### Effective electron mass, effective hole mass and mean nearest-neighbour distance of crystals of space group Imm2

For 11 crystals of space group Imm2, we calculated the effective electron mass, effective hole mass and mean nearest-neighbour distance with PBE as implemented in VASP 6.6.1. Unlike the other columns, the mean atomic mass was not calculated but taken from the formula.

| crystal | electron mass (mₑ) | hole mass (mₑ) | mean atomic mass (u) | mean nearest-neighbour distance (Å) |
|---|---|---|---|---|
| AlGa2AsP2 | 0.107 | 0.21 | 50.55 | 2.4052 |
| AlGa2SbP2 | 0.098 | 0.16 | 58.36 | 2.4545 |
| Mg2ZnCd4HgTe8 | 0.060 | 0.16 | 111.56 | 2.7918 |
| InBiTeS2 | 0.900 | 1.32 | 103.10 | 2.6418 |
| Sn2Pb4Sb2O13 | 0.299 | 3.19 | 72.27 | 2.0973 |
| MgZn6CdO8 | 0.169 | 0.52 | 41.06 | 1.9853 |
| Mg3ZnO4 | 0.307 | 1.97 | 25.29 | 2.0236 |
| SiGeC14 | 0.630 | 0.53 | 16.80 | 1.6005 |
| Mg4CdSe4S | 0.193 | 0.49 | 55.76 | 2.5526 |
| Al2SnPbO6 | 0.469 | 1.69 | 47.59 | 1.9754 |
| Ga2In3P5 | 0.059 | 0.15 | 63.88 | 2.4543 |

Crystals with a higher mean atomic mass tend to have a larger mean nearest-neighbour distance as well. A departure from this pattern appears for Sn2Pb4Sb2O13 and Mg4CdSe4S. The mean atomic mass is higher for Sn2Pb4Sb2O13 (72.27 u) than for Mg4CdSe4S (55.76 u), yet the mean nearest-neighbour distance is smaller for Sn2Pb4Sb2O13 (2.0973 Å) than for Mg4CdSe4S (2.5526 Å). Of all crystals listed, Mg2ZnCd4HgTe8 has the largest mean nearest-neighbour distance (2.7918 Å), while SiGeC14 has the smallest mean nearest-neighbour distance (1.6005 Å).